Results for point defects in crystals that contain titanium: distance to the site's neighbours and substitution energy

Below are the distance to the site's neighbours and substitution energy of 15 point defects in crystals that contain titanium, all calculated with MACE-MPA-0 using MACE.

| crystal | crystal structure | defect | mean distance to neighbours (Å) | substitution energy (eV) |
|---|---|---|---|---|
| Ti3Ga | P6_3/mmc | Mn-doped, cell of 24 atoms | 2.823 | 0.193 |
| BaSrTi2O6 | R3m | As-doped, cell of 30 atoms | 2.442 | 7.333 |
| TiNbAl2Ru4 | R-3m | Zn-doped, cell of 32 atoms | 2.680 | 1.705 |
| TiPt | Pmma | Co-doped, cell of 32 atoms | 2.746 | 1.243 |
| TiPtSi2 | Pm | Au-doped, cell of 32 atoms | 2.743 | 1.431 |
| HfTiC2 | R-3m | N-doped, cell of 28 atoms | 2.259 | -2.008 |
| TiAlC2 | R-3m | B-doped, cell of 28 atoms | 2.212 | 0.968 |
| HfTi3CN3 | R3m | V-doped, +4.5% biaxial strain in the (0001) plane, cell of 32 atoms | 2.196 | 1.587 |
| Ti2CN | I4_1/amd | O-doped, cell of 32 atoms | 2.195 | -1.922 |
| HfTi3O8 | C222 | N-doped, cell of 36 atoms | 1.967 | 4.124 |
| Ti | hcp | Zr-doped, cell of 36 atoms | 2.955 | 0.178 |
| Ti3Co3SiGe2 | P-6 | As-doped, cell of 27 atoms | 2.551 | -0.528 |
| ZrHfTi2N4 | C2/m | V-doped, cell of 32 atoms | 2.179 | 1.412 |
| TiTaNbC3 | P3m1 | Hf-doped, cell of 24 atoms | 2.250 | -0.205 |
| ZrTiN2 | R-3m | O-doped, cell of 32 atoms | 2.295 | -1.748 |

Of the crystals in the table, As-doped BaSrTi2O6 has the highest substitution energy, at 7.333 eV, and N-doped HfTiC2 has the lowest substitution energy, at -2.008 eV. There is no clear trend linking the distance to the site's neighbours to the substitution energy in these results. All defects here are neutral. Their energies refer to atoms exchanged with the pure elements.